Calculated values, PBEsol in GPAW: distance to the site's neighbours and change in volume per atom for 8 point defects in crystals that contain platinum, one row per crystal.

| crystal | crystal structure | defect | mean distance to neighbours (Å) | change in volume (%) |
|---|---|---|---|---|
| LiPt2S3 | R-3m | 12.5% Co | 2.198 | -1.13 |
| Ni5Pt3Si2Ge2 | P3m1 | 16.7% Zn | 2.621 | -1.11 |
| Pt2Ir2Si3Ge | Pm | 16.7% As | 2.625 | 1.38 |
| PdPtTe2 | P2_1/m | 25% Ag | 2.718 | 0.61 |
| In2Pt | antifluorite | 25% Mg | 2.742 | -1.50 |
| Al5PtW2 | P4/mmm | Ga-doped, cell of 32 atoms | 2.807 | 0.12 |
| YPtBi | half-Heusler | Ni-doped, cell of 24 atoms | 2.816 | -1.25 |
| CdPt3 | Cu3Au type | Pb-doped, cell of 32 atoms | 2.846 | 0.91 |

There is no clear trend linking the change in volume per atom to the distance to the site's neighbours across these rows. Of all rows, Pb-doped CdPt3 shows the largest distance to the site's neighbours, at 2.846 Å. The smallest distance to the site's neighbours belongs to LiPt2S3 with 12.5% Co, at 2.198 Å.